## Point defects in crystals that contain aluminium: defect formation energy, outward shift of the neighbours and maximum shift of a host atom

This file covers 9 point defects in crystals that contain aluminium. Their defect formation energy, outward shift of the neighbours and maximum shift of a host atom are results of calculations with PBEsol in VASP 6.6.1, not measured values.

```
crystal     crystal structure                                               defect  defect formation energy (eV)  mean outward shift of neighbours (Å)  max. shift of a host atom (Å)
MgAl2O4                  Imma  O vacancy (next to 3 Al and 1 Mg), cell of 27 atoms                          6.82                                -0.019                          0.098
Al2InAsP2                P3m1  Al vacancy (next to 1 As and 3 P), cell of 23 atoms                          4.54                                -0.062                          0.306
AlGa2In3P6                 Pm           In vacancy (site 3 of 3), cell of 23 atoms                          4.07                                -0.293                          0.439
Al3As2P                    Cc                          P vacancy, cell of 35 atoms                          4.06                                -0.239                          0.391
AlIn2N3                  P3m1            N vacancy (site 4 of 6), cell of 35 atoms                          2.09                                 0.193                          0.193
Sc2Ta2Al3              P6/mmm                  Ta-on-Al antisite, cell of 28 atoms                          1.64                                -0.002                          0.039
Ti2AlPt2As             Pmn2_1                  As-on-Al antisite, cell of 24 atoms                          0.28                                 0.002                          0.087
Al4NiCuW2              P4/mmm                  Ni-on-Cu antisite, cell of 32 atoms                         -0.42                                -0.006                          0.019
AlIn3PN3                   Pm     P-on-In antisite (site 2 of 3), cell of 32 atoms                         -0.89                                -0.407                          0.923
```

- The maximum shift of a host atom ranges from 0.019 Å for the Ni-on-Cu antisite in Al4NiCuW2 to 0.923 Å for the P-on-In antisite in AlIn3PN3.
- A larger outward shift of the neighbours goes, for most of the crystals, with a smaller maximum shift of a host atom.
- The tendency does not hold for the N vacancy in AlIn2N3 and the Ni-on-Cu antisite in Al4NiCuW2. Although the outward shift of the neighbours of the N vacancy in AlIn2N3 is larger (0.193 Å compared with -0.006 Å), its maximum shift of a host atom, 0.193 Å, is larger than that of the Ni-on-Cu antisite in Al4NiCuW2, 0.019 Å.

Each defect is neutral. The reference for its energy is the exchange of atoms with the pure elements.